Data set on crystals that contain titanium, with volume per atom, formation energy, maximum zone-centre phonon frequency without LO shift and density

This entry records volume per atom, formation energy, maximum zone-centre phonon frequency without LO shift and density of 14 crystals that contain titanium. The values were calculated with PET-OMat-S, using UPET 0.3.1.

| crystal | volume per atom (Å³) | formation energy (eV/atom) | max. phonon at Γ, no LO shift (cm⁻¹) | density (g/cm³) |
|---|---|---|---|---|
| TiSiN (Pmn2_1) | 12.3 | −0.535 | 550.5 | 4.038 |
| CaTi2PbS6 (P4/mmm) | 21.5 | −1.065 | 394.0 | 4.127 |
| ScTi2V (Pmm2) | 17.8 | 0.169 | 231.0 | 4.463 |
| TiAl4Mo (P2/m) | 15.5 | −0.306 | 362.7 | 4.481 |
| Ti3Al2Cu (P2/m) | 15.5 | −0.293 | 342.4 | 4.655 |
| Ti5VC4 (P-3m1) | 12.0 | −0.669 | 665.7 | 4.667 |
| Ti3NbSi4 (Pmmm) | 15.1 | −0.487 | 380.5 | 4.806 |
| ZrTi3N2 (Amm2) | 13.4 | −1.311 | 567.5 | 5.428 |
| ZrTi2CrN4 (P2/m) | 10.1 | −1.394 | 614.2 | 6.068 |
| TiGa3 (I4/mmm) | 15.9 | −0.363 | 256.1 | 6.710 |
| Ti2AlCo4Ag (Cmmm) | 12.9 | −0.302 | 346.5 | 7.485 |
| TiAl2W (I4/mmm) | 15.6 | −0.223 | 336.4 | 7.590 |
| Hf4TiSi5 (Immm) | 18.7 | −0.518 | 349.9 | 8.008 |
| TiTaNb2 (P4mm) | 18.0 | 0.049 | 207.9 | 9.575 |

- At the top of the range in maximum zone-centre phonon frequency without LO shift stood Ti5VC4 with 665.7 cm⁻¹, and at the bottom TiTaNb2 with 207.9 cm⁻¹.
- In most pairs of crystals, the one with the higher formation energy had the lower maximum zone-centre phonon frequency without LO shift.
- Ti3Al2Cu and TiGa3 did not fit the tendency. Ti3Al2Cu had the higher formation energy, −0.293 eV/atom against −0.363 eV/atom, and still the higher maximum zone-centre phonon frequency without LO shift, 342.4 cm⁻¹ against 256.1 cm⁻¹.
- The tendency also failed for Ti5VC4 compared with ZrTi3N2: the formation energy was −0.669 eV/atom for Ti5VC4 and −1.311 eV/atom for ZrTi3N2, so Ti5VC4 had the higher formation energy, but the maximum zone-centre phonon frequency without LO shift of Ti5VC4 (665.7 cm⁻¹) was higher than that of ZrTi3N2 (567.5 cm⁻¹).
- The 3 crystals that contain nitrogen had a mean maximum zone-centre phonon frequency without LO shift of 577.4 cm⁻¹, the others one of 352.1 cm⁻¹.